Below are the electron affinity and band gap of 11 films with (010) faces. All values come from calculations with HISS in the unnamed code. The crystal structures were relaxed beforehand with HSE06.

| crystal | crystal structure | film | electron affinity (eV) | band gap (eV) |
|---|---|---|---|---|
| SrCa4O5(010) | C2/m | 3.4 Å | 1.06 | 3.940 |
| CaO2(010) | C2/c | 7.1 Å | 1.13 | 4.598 |
| Ba3MoO6(010) | C2/m | 6.0 Å | 1.46 | 4.141 |
| Ba2ZnAsN(010) | P2_1/m | 8.3 Å | 1.80 | 1.525 |
| Mg2CdSeS2(010) | Cmc2_1 | 3.6 Å | 2.73 | 4.395 |
| SrS3(010) | Aea2 | 16.1 Å | 3.21 | 2.741 |
| CdSiN2(010) | Pna2_1 | 16.7 Å | 3.24 | 3.367 |
| Pb7Se2S5(010) | C2/m | 8.5 Å | 3.71 | 1.214 |
| Sc2TeS2(010) | Immm | 10.1 Å | 3.75 | 2.513 |
| Ga2In2Te5S(010) | Cm | 4.2 Å | 4.08 | 2.282 |
| Ag2GeTeS2(010) | Imm2 | 17.8 Å | 4.39 | 1.460 |

No crystal in the table has an electron affinity above that of Ag2GeTeS2(010), which is 4.39 eV, and none has one below that of SrCa4O5(010), which is 1.06 eV. There is a general trend in the table. When the electron affinity is larger, the band gap is in most cases smaller. Not every pair follows the tendency. CdSiN2(010) has the larger electron affinity (3.24 eV, compared with 1.80 eV for Ba2ZnAsN(010)), yet its band gap is larger (3.367 eV, compared with 1.525 eV). The tendency is broken once more by Mg2CdSeS2(010) and SrCa4O5(010). For Mg2CdSeS2(010) we find an electron affinity of 2.73 eV, and for SrCa4O5(010) one of 1.06 eV, so Mg2CdSeS2(010) has the larger electron affinity. Its band gap, however, is 4.395 eV and therefore larger than the 3.940 eV found for SrCa4O5(010). Among the crystals, 3 contain oxygen. Their mean electron affinity is 1.22 eV, while the other crystals have a mean of 3.36 eV.